### Computed bulk modulus and Young's modulus for selected crystals of three elements

Using the unnamed code with PBE, the bulk modulus and Young's modulus were calculated for each of 10 crystals of three elements, and the table records the results.

<table>
<tr><th>crystal</th><th>bulk modulus (GPa)</th><th>Young's modulus (GPa)</th></tr>
<tr><td>Li2AuP (P6_3/mmc)</td><td>60.6</td><td>73.70</td></tr>
<tr><td>In2PN (P-4m2)</td><td>81.3</td><td>93.64</td></tr>
<tr><td>Mo2P3F3 (Cmmm)</td><td>94.8</td><td>105.90</td></tr>
<tr><td>YHO2 (Pmn2_1)</td><td>99.4</td><td>139.79</td></tr>
<tr><td>Y2AlN3 (Immm)</td><td>167.2</td><td>226.10</td></tr>
<tr><td>Ge2Sn3O10 (Cmmm)</td><td>183.2</td><td>242.24</td></tr>
<tr><td>Ru2SiGe (P2_1)</td><td>187.4</td><td>232.97</td></tr>
<tr><td>HfNbN2 (P-6m2)</td><td>282.1</td><td>407.37</td></tr>
<tr><td>TiTaC2 (P4/mmm)</td><td>290.6</td><td>521.22</td></tr>
<tr><td>TiNb2N3 (C2/m)</td><td>296.0</td><td>395.69</td></tr>
</table>

Reading down the column, we found the highest Young's modulus for TiTaC2 (521.22 GPa) and the lowest Young's modulus for Li2AuP (73.70 GPa). On the whole, the bulk modulus was higher where the Young's modulus was higher.

This did not hold for Ge2Sn3O10 and Ru2SiGe. Although the Young's modulus was higher for Ge2Sn3O10 (242.24 GPa) than for Ru2SiGe (232.97 GPa), the bulk modulus of Ge2Sn3O10 (183.2 GPa) was lower than that of Ru2SiGe (187.4 GPa). Taking only the 3 crystals that contain phosphorus, we obtained a mean Young's modulus of 91.08 GPa, compared with 309.34 GPa for all others.